For 6 crystals that contain caesium, the table gives the mean nearest-neighbour distance, maximum zone-centre phonon frequency without LO shift, band gap and refractive index as calculated with PBEsol in VASP.

| crystal | mean nearest-neighbour distance (Å) | max. phonon at Γ, no LO shift (cm⁻¹) | band gap (eV) | long-wavelength refractive index |
|---|---|---|---|---|
| Cs2NaScI6 (Fm-3m) | 3.1415 | 210.0 | 2.212 | 2.011 |
| CsNaF2 (P4/mmm) | 2.7697 | 253.2 | 3.948 | 1.483 |
| CsMgBr3 (P6_3/mmc) | 2.8835 | 328.6 | 4.085 | 1.792 |
| CsLiMoS4 (F-43m) | 2.4941 | 498.0 | 1.544 | 1.933 |
| Cs2PbO3 (Cmc2_1) | 2.3893 | 566.4 | 1.577 | 2.019 |
| CsLiCl2 (P4/nmm) | 2.6582 | 385.1 | 5.167 | 1.659 |

A higher maximum zone-centre phonon frequency without LO shift is, for the most part, accompanied by a smaller mean nearest-neighbour distance. CsMgBr3 and CsNaF2 depart from this pattern. The maximum zone-centre phonon frequency without LO shift is higher for CsMgBr3 (328.6 cm⁻¹) than for CsNaF2 (253.2 cm⁻¹), yet the mean nearest-neighbour distance of CsMgBr3, at 2.8835 Å, is larger than the 2.7697 Å found for CsNaF2. The mean nearest-neighbour distance ranges from 2.3893 Å for Cs2PbO3 to 3.1415 Å for Cs2NaScI6.